**Calculated minimum direct gap, formation energy and mean nearest-neighbour distance of crystals of four elements**

The table gives minimum direct gap, formation energy and mean nearest-neighbour distance for 18 crystals of four elements, calculated with PBEsol in VASP. The mean atomic mass comes from the formula, not from the calculations.

\begin{tabular}{lrrrrr}
\hline
crystal & structure & mean atomic mass (u) & minimum direct gap (eV) & formation energy (eV/atom) & mean nearest-neighbour distance (Å) \\
\hline
Na2SrV4O12 & P4/nbm & 28 & 3.0 & -2.52 & 1.8099 \\
TaNbAl2O8 & Imm2 & 38 & 2.3 & -2.94 & 1.9022 \\
K2TaPO6 & Fm-3m & 39 & 2.8 & -2.28 & 1.9495 \\
ZrTi2Pb3O9 & Cm & 64 & 2.5 & -2.46 & 2.0154 \\
Y2GaInN4 & Pm & 52 & 0.8 & -0.88 & 2.0790 \\
KScHf2O6 & Amm2 & 54 & 3.7 & -3.22 & 2.0813 \\
KHf2BiO6 & Pmm2 & 70 & 3.4 & -2.79 & 2.1360 \\
KLaSn2O6 & I-42m & 51 & 1.7 & -2.21 & 2.1660 \\
MgSn2PbO6 & P4/mmm & 56 & 2.6 & -1.52 & 2.1688 \\
Y2AsPS8 & I-4m2 & 45 & 0.4 & -0.91 & 2.2251 \\
Zn3As2S2Cl8 & C2/m & 46 & 2.4 & -0.72 & 2.3346 \\
Zn2HgSeS2 & P3m1 & 79 & 0.5 & -0.53 & 2.3885 \\
LaMgPO & R-3m & 53 & 2.1 & -2.08 & 2.4327 \\
Al4SbAs2P & Cm & 51 & 0.9 & -0.35 & 2.4391 \\
LiIn2AgS4 & I-4 & 59 & 1.2 & -0.69 & 2.4449 \\
MgInS2I & P2/m & 66 & 1.3 & -0.71 & 2.5671 \\
Mg2Cd4Te5Se & Pmm2 & 101 & 1.0 & -0.55 & 2.7597 \\
SnPb3Te2Se2 & C2/m & 144 & 0.2 & -0.42 & 3.0627 \\
\hline
\end{tabular}

The smallest mean nearest-neighbour distance is that of Na2SrV4O12, 1.8099 Å. The largest is that of SnPb3Te2Se2, 3.0627 Å. The tendency is for the formation energy to be higher in crystals whose mean nearest-neighbour distance is larger.

KScHf2O6 goes against this. Its mean nearest-neighbour distance is larger than that of Na2SrV4O12 (2.0813 Å against 1.8099 Å), yet its formation energy is lower (-3.22 eV/atom against -2.52 eV/atom). Y2GaInN4 and KScHf2O6 have nearly the same mean nearest-neighbour distance (2.0790 Å and 2.0813 Å) but clearly different formation energy: -0.88 eV/atom against -3.22 eV/atom.